The following effective electron mass, band gap and effective hole mass of 14 crystals that contain tellurium were calculated with the unnamed code at the r2SCAN level. All crystal structures are those relaxed with PBEsol before the present runs.

| crystal | structure | electron mass (mₑ) | band gap (eV) | hole mass (mₑ) |
|---|---|---|---|---|
| Zn2CdHgTe2Se2 | Pm | 0.07 | 0.6 | 0.17 |
| ZnCd3HgTe5 | Cm | 0.08 | 0.9 | 0.18 |
| ZnCd7Te8 | P3m1 | 0.10 | 1.3 | 0.26 |
| ZnPb6Te7 | R-3m | 0.14 | 0.4 | 0.13 |
| Zn5Te2S3 | C2 | 0.16 | 2.1 | 0.38 |
| Zn10Te3SeS6 | P1 | 0.16 | 2.1 | 0.38 |
| Ge2SnTe2Se | P1 | 0.21 | 0.4 | 0.07 |
| In2Te5 | I4/m | 0.30 | 1.0 | 0.33 |
| SrZnTeO | Cmcm | 0.37 | 0.9 | 0.38 |
| GaTlTeSe | Ama2 | 0.50 | 0.7 | 0.45 |
| TeO3 | R-3c | 0.50 | 1.8 | 2.68 |
| WTeO6 | R32 | 0.51 | 2.2 | 4.11 |
| GaTlTeSe | Amm2 | 0.52 | 0.7 | 0.49 |
| WTeO6 | R-3 | 0.60 | 2.3 | 4.49 |

WTeO6 (R-3) has the largest effective hole mass in the table (4.49 mₑ), and Ge2SnTe2Se has the smallest effective hole mass (0.07 mₑ). The effective hole mass tends to follow the effective electron mass: a larger effective electron mass usually comes with a larger effective hole mass. Ge2SnTe2Se and ZnCd7Te8 go against this tendency: Ge2SnTe2Se has the larger effective electron mass (0.21 mₑ against 0.10 mₑ), yet its effective hole mass is smaller (0.07 mₑ against 0.26 mₑ).